Calculated effective hole mass, effective electron mass and band gap are tabulated for 13 crystals that contain nitrogen. Calculations were done with LDA in FLEUR. Prior to these calculations, all structures had been relaxed with PBEsol. The mean atomic mass is not a calculated result. It follows from the formula.

```
crystal            hole mass (mₑ)  electron mass (mₑ)  band gap (eV)  mean atomic mass (u)
TiSi5N8 (F-43m)              0.85                1.43          3.092                  21.5
ScGaN2 (R-3m)                0.66                0.49          1.327                  35.7
ScInN2 (I-42d)               1.62                0.46          1.865                  46.9
ZnGeN2 (R-3m)                0.63                0.45          0.680                  41.5
Hf2SN2 (P6_3/mmc)            0.43                0.44          0.762                  83.4
ZnSiN2 (R-3m)                0.67                0.43          2.179                  30.4
Sc4InN5 (R-3m)               0.39                0.36          0.356                  36.5
Sc2AlInN4 (Pmmm)             0.38                0.26          0.751                  36.0
ZnSiN2 (P3m1)                0.68                0.25          0.844                  30.4
Ca3AsN (Pm-3m)               0.18                0.23          0.607                  41.8
ScInN2 (R3m)                 0.97                0.21          1.299                  46.9
InBN2 (P3m1)                 0.39                0.19          0.850                  38.4
Ga2InN3 (I-4m2)              0.22                0.09          0.703                  49.4
```

A larger effective hole mass mostly goes with a larger band gap here. Compare ScInN2 (R3m) (effective hole mass 0.97 mₑ, band gap 1.299 eV) with ZnSiN2 (R-3m) (effective hole mass 0.67 mₑ, band gap 2.179 eV). ScInN2 (R3m) has the larger effective hole mass, yet the smaller band gap. Similar effective hole mass does not imply similar band gap, as shown by ZnSiN2 (R-3m) (0.67 mₑ, 2.179 eV) and ZnSiN2 (P3m1) (0.68 mₑ, 0.844 eV).